**Computed formation energy, density and mean nearest-neighbour distance for crystals of space group I4/mmm**

For 12 crystals of space group I4/mmm we calculated the formation energy, density and mean nearest-neighbour distance with MACE-MPA-0, using MACE 0.3.16. The results are collected in the table below.

| crystal | formation energy (eV/atom) | density (g/cm³) | mean nearest-neighbour distance (Å) |
|---|---|---|---|
| Ca2GeO4 | -2.601 | 4.2 | 2.0073 |
| ZrHf2NbPb4O12 | -2.525 | 9.0 | 2.2245 |
| Al2SeO2 | -1.940 | 4.4 | 2.1321 |
| ZnAl2O4 | -1.558 | 3.9 | 1.7975 |
| ZrV2N3 | -1.230 | 6.4 | 2.0075 |
| BaRh2As2 | -0.829 | 7.3 | 2.6815 |
| NbAl5Pt2 | -0.676 | 8.4 | 2.6315 |
| ScNbSi4 | -0.186 | 4.0 | 2.6017 |
| CoNiPt2 | -0.100 | 15.6 | 2.6532 |
| Al4Ga | 0.006 | 3.5 | 2.8526 |
| CoIrRu2 | 0.075 | 14.1 | 2.6549 |
| MoPb2 | 0.647 | 12.6 | 3.0134 |

The mean nearest-neighbour distance spans a range from 1.7975 Å for ZnAl2O4 up to 3.0134 Å for MoPb2. In most rows, a higher formation energy is paired with a larger mean nearest-neighbour distance. Treat this as a tendency, not a rule. When ZnAl2O4 and ZrHf2NbPb4O12 are compared, the tendency is reversed: ZnAl2O4 has the higher formation energy, -1.558 eV/atom against -2.525 eV/atom, yet its mean nearest-neighbour distance is smaller, 1.7975 Å against 2.2245 Å. ScNbSi4 and BaRh2As2 form a further exception. ScNbSi4 has -0.186 eV/atom for its formation energy and BaRh2As2 has -0.829 eV/atom, so the formation energy of ScNbSi4 is higher. Even so, ScNbSi4 has a mean nearest-neighbour distance of 2.6017 Å, which is smaller than the 2.6815 Å of BaRh2As2.